# Lattice parameter a and density of crystals of space group P31m

The table below lists the lattice parameter a and density of 6 crystals of space group P31m, which I calculated with PBE+D3 in SIESTA. I derived the mean atomic mass from each formula. It is not an output of the calculations.

```
crystal      a (Å)  density (g/cm³)  mean atomic mass (u)
Li4CS6O      5.644            2.227                    21
Li4Se6CO     6.010            3.982                    44
Mg3SiSn2N6   5.778            4.423                    35
In6Sb2As3P   7.669            5.321                    99
Mg3Si2SnN6   5.550            3.833                    28
AlGa3In2As6  7.187            4.965                    76
```

Crystals with a higher mean atomic mass tend to have a larger lattice parameter a as well, though not in every case. An example against the trend: Mg3Si2SnN6 has a higher mean atomic mass than Li4CS6O, 28 u compared with 21 u, and still a smaller lattice parameter a, 5.550 Å compared with 5.644 Å. In6Sb2As3P has the largest lattice parameter a in the table, at 7.669 Å, and Mg3Si2SnN6 the smallest lattice parameter a, at 5.550 Å.